# Table of formation energy and volume per atom: crystals of three elements

Using VASP 6.6.1 at the rev-vdW-DF2 level, I obtained the formation energy and volume per atom of 13 crystals of three elements, as listed below. I did not calculate the mean atomic mass. It is fixed by the chemical formula alone.

```
crystal	structure	formation energy (eV/atom)	mean atomic mass (u)	volume per atom (Å³)
HgZnTe2	Pmn2_1	-0.096	130	36.2
SnPbTe2	Pmn2_1	-0.350	145	33.6
Sb2TeSe2	R3m	-0.234	106	28.9
NiSnBr6	R3	-0.793	82	28.3
GeSn3Se4	Cmc2_1	-0.415	93	26.4
AlIn7S8	Cm	-0.647	68	26.1
BiSbS3	R3m	-0.411	85	25.2
Ti2Te3Se3	Pm	-0.685	89	24.1
TiPt3Se8	C2/m	-0.521	105	21.3
InNi2Au	P4/mmm	-0.116	107	14.6
NiSbO3	P4mm	-1.061	46	11.3
B6PN5	R32	-0.888	14	10.2
BeFeCo2	Heusler	-0.166	46	9.9
```

Crystals with a higher mean atomic mass mostly have a larger volume per atom as well. Not every pair follows this. For InNi2Au the mean atomic mass is 107 u and for NiSnBr6 it is 82 u, so InNi2Au has the higher mean atomic mass, yet the volume per atom of InNi2Au, 14.6 Å³, is smaller than that of NiSnBr6, 28.3 Å³. The volume per atom is largest for HgZnTe2, with 36.2 Å³, and smallest for BeFeCo2, with 9.9 Å³.